This entry collects change in volume per atom, distance to the site's neighbours and maximum gap near the Fermi level for 9 point defects in crystals that contain tellurium. The values come from PBE calculations carried out in VASP 6.6.1.

| crystal | crystal structure | defect | change in volume (%) | mean distance to neighbours (Å) | max. gap near the Fermi level (eV) |
|---|---|---|---|---|---|
| Cd5Te3Se2 | R3m | 16.7% P | -1.04 | 2.553 | 0.451 |
| HgTe | P3_221 | Zn-doped, cell of 24 atoms | -1.14 | 2.660 | 0.607 |
| MnHgTe2 | P-4m2 | Al-doped, cell of 32 atoms | -0.63 | 2.684 | 0.649 |
| ZnCdTe2 | P3m1 | 11.1% Li, −0.5% biaxial strain in the (0001) plane | -0.38 | 2.710 | 0.737 |
| Mg3Te2Se | P6_3mc | Ga-doped, cell of 36 atoms | 0.31 | 2.770 | 1.511 |
| CdTe | wurtzite | 5.56% Bi, −3% biaxial strain in the (0001) plane | 0.56 | 2.853 | 0.274 |
| HgZnTe2 | P3m1 | 11.1% Bi | 1.83 | 3.043 | 0.201 |
| CsCaYTe3 | Cmcm | Bi-doped, cell of 36 atoms | 0.36 | 3.238 | 1.040 |
| Pb2TeSe | R-3m | I-doped, cell of 28 atoms | 2.10 | 3.420 | 0.696 |

In terms of maximum gap near the Fermi level, Ga-doped Mg3Te2Se comes top with 1.511 eV and HgZnTe2 with 11.1% Bi bottom with 0.201 eV. No clear trend links the distance to the site's neighbours to the maximum gap near the Fermi level among these crystals.